Listed below are 8 crystals of space group P4/mmm that contain oxygen together with their degree of spin polarisation near the Fermi level, lattice parameter a and density, as obtained from calculations with LDA in SIESTA.

| crystal | degree of spin polarisation (%) | a (Å) | density (g/cm³) |
|---|---|---|---|
| MgCo3O4 | 71.96 | 2.9097 | 6.3 |
| CaCoO2 | 73.10 | 3.7047 | 5.1 |
| CaFeO2 | 54.64 | 3.7299 | 4.9 |
| Ca2NbFeO6 | 59.29 | 3.8506 | 4.8 |
| NbFeSn2O6 | 63.49 | 3.9105 | 6.8 |
| SrFeCO2 | 3.98 | 3.9350 | 5.6 |
| NbFePb2O6 | 55.76 | 3.9359 | 9.1 |
| Ba2NbFeO6 | 36.69 | 3.9709 | 6.8 |

The highest degree of spin polarisation near the Fermi level in the table belongs to CaCoO2 (73.10 %), whereas the lowest degree of spin polarisation near the Fermi level is found for SrFeCO2 (3.98 %). The data suggest an inverse link between degree of spin polarisation near the Fermi level and lattice parameter a, in the sense that a smaller lattice parameter a is mostly found together with a higher degree of spin polarisation near the Fermi level. A counterexample is provided by NbFeSn2O6 and CaFeO2. The former has the higher degree of spin polarisation near the Fermi level, 63.49 % as opposed to 54.64 %, but the larger lattice parameter a, 3.9105 Å as opposed to 3.7299 Å. The crystals MgCo3O4 and CaCoO2 have nearly the same degree of spin polarisation near the Fermi level (71.96 % and 73.10 %) but clearly different values of lattice parameter a (2.9097 Å and 3.7047 Å).